For 6 crystals that contain nickel, the densities of states near the Fermi level were calculated with r2SCAN+SOC, using the unnamed code. The values are collected below. These values rest on structures relaxed earlier with PBE. The mean atomic mass is read off the formula, so it does not depend on the calculations.

| crystal | structure | DOS within 0.2 eV of the Fermi level (states/eV per atom) | mean atomic mass (u) |
|---|---|---|---|
| CoNiSi3Ge | R3m | 0.206 | 45.75 |
| NiPtSi2 | Pmc2_1 | 0.231 | 77.49 |
| TiZn2Ni2Au | P4mm | 0.696 | 82.16 |
| In3Ni2 | P-3m1 | 0.325 | 92.37 |
| VNiPt | Imm2 | 0.800 | 101.57 |
| In2Ni3Bi2 | C2/m | 0.515 | 117.67 |

The density of states near the Fermi level is highest for VNiPt (0.800 states/eV per atom) and lowest for CoNiSi3Ge (0.206 states/eV per atom). As a tendency, the crystals with the higher densities of states near the Fermi level are also those with the higher mean atomic masses, with some exceptions. Compare TiZn2Ni2Au and In3Ni2: the density of states near the Fermi level is 0.696 states/eV per atom for TiZn2Ni2Au and 0.325 states/eV per atom for In3Ni2, while the mean atomic mass is 82.16 u and 92.37 u. So here the higher density of states near the Fermi level goes with the lower mean atomic mass.